# Computed volume per atom and lattice parameter c for crystals of the NiAs type

Calculated values, EAM in LAMMPS 22 Jul 2025: volume per atom and lattice parameter c for 8 crystals of the NiAs type, one row per crystal.

```
crystal  volume per atom (Å³)  c (Å)
AgPt                    15.37  9.456
CoAg                    14.30  8.872
FePd                    13.31  8.672
NiPd                    13.21  8.598
CoPd                    13.18  8.556
CoPt                    12.88  8.450
CoCu                    11.39  8.261
CoNi                    11.01  8.142
```

I ranked the rows by the lattice parameter c and by the volume per atom, and the two rankings agree completely.